The values in the table below are the defect formation energy, maximum shift of a host atom and outward shift of the neighbours of 10 point defects in crystals that contain barium, calculated with PBEsol using the unnamed code.

<table>
<tr><th>crystal</th><th>crystal structure</th><th>defect</th><th>defect formation energy (eV)</th><th>max. shift of a host atom (Å)</th><th>mean outward shift of neighbours (Å)</th></tr>
<tr><td>Ba2SiO4</td><td>Pnma</td><td>Ba vacancy (20-fold site), cell of 27 atoms</td><td>8.66</td><td>0.24</td><td>0.109</td></tr>
<tr><td>BaGa6Ir</td><td>P4/mmm</td><td>Ga vacancy (next to 5 Ga), cell of 31 atoms</td><td>1.30</td><td>0.04</td><td>0.000</td></tr>
<tr><td>Ba2In2O5</td><td>Ima2</td><td>In vacancy (6-fold site), cell of 35 atoms</td><td>7.61</td><td>0.33</td><td>0.172</td></tr>
<tr><td>Ba2CaNb4PbO12</td><td>I4/mmm</td><td>Pb-on-Ba antisite, cell of 40 atoms</td><td>4.46</td><td>0.23</td><td>0.010</td></tr>
<tr><td>Ba2NbFeO6</td><td>P4/mmm</td><td>O vacancy (next to 1 Fe and 1 Nb), cell of 29 atoms</td><td>3.93</td><td>0.16</td><td>-0.002</td></tr>
<tr><td>BaSrBiCl</td><td>P4/mmm</td><td>Bi vacancy, cell of 31 atoms</td><td>2.38</td><td>0.05</td><td>-0.006</td></tr>
<tr><td>BaLiAgGeSe4</td><td>I-4</td><td>Se-on-Ge antisite, cell of 32 atoms</td><td>2.21</td><td>0.17</td><td>0.154</td></tr>
<tr><td>BaMnO3</td><td>cubic perovskite</td><td>Ba vacancy, cell of 39 atoms</td><td>8.30</td><td>0.09</td><td>0.016</td></tr>
<tr><td>Ba2TiRuO6</td><td>P4/mmm</td><td>O vacancy (next to 2 Ru), cell of 29 atoms</td><td>3.83</td><td>0.12</td><td>0.007</td></tr>
<tr><td>Ba3ZrSn2O9</td><td>P-3m1</td><td>Sn vacancy, cell of 44 atoms</td><td>11.36</td><td>0.22</td><td>0.118</td></tr>
</table>

- The maximum shift of a host atom and the outward shift of the neighbours broadly go together here, so that a larger maximum shift of a host atom usually comes with a larger outward shift of the neighbours.
- The Ba vacancy in Ba2SiO4 and the Se-on-Ge antisite in BaLiAgGeSe4 go against the trend. With a maximum shift of a host atom of 0.24 Å, the Ba vacancy in Ba2SiO4 lies above the Se-on-Ge antisite in BaLiAgGeSe4 at 0.17 Å, while its outward shift of the neighbours is smaller, at 0.109 Å against 0.154 Å.
- The In vacancy in Ba2In2O5 comes out with the largest outward shift of the neighbours in the table (0.172 Å), and the Bi vacancy in BaSrBiCl with the smallest outward shift of the neighbours (-0.006 Å).

The defect energies are for neutral defects, with atoms exchanged with the pure elements.